For 8 sheets that contain tungsten, the ionisation energy and minimum direct gap were calculated with r2SCAN+D3(BJ) in VASP 6.6.1. The values are collected in the following table.

<table>
<tr><th>crystal</th><th>form</th><th>ionisation energy (eV)</th><th>minimum direct gap (eV)</th></tr>
<tr><td>Cu2WS4</td><td>2 layers</td><td>5.879</td><td>2.122</td></tr>
<tr><td>WS2</td><td>2 layers</td><td>5.467</td><td>1.911</td></tr>
<tr><td>WSeS</td><td>single layer</td><td>5.550</td><td>1.843</td></tr>
<tr><td>W2MoSe2S4</td><td>single layer</td><td>5.753</td><td>1.792</td></tr>
<tr><td>WSe2</td><td>single layer</td><td>5.309</td><td>1.690</td></tr>
<tr><td>WMoSe2S2</td><td>5 layers</td><td>5.192</td><td>1.485</td></tr>
<tr><td>WTeSe</td><td>4 layers</td><td>4.245</td><td>1.405</td></tr>
<tr><td>WS3</td><td>2 layers</td><td>5.968</td><td>1.222</td></tr>
</table>

The minimum direct gap ranges from 1.222 eV for WS3 to 2.122 eV for Cu2WS4. Here the minimum direct gap varies without clear regard to the ionisation energy.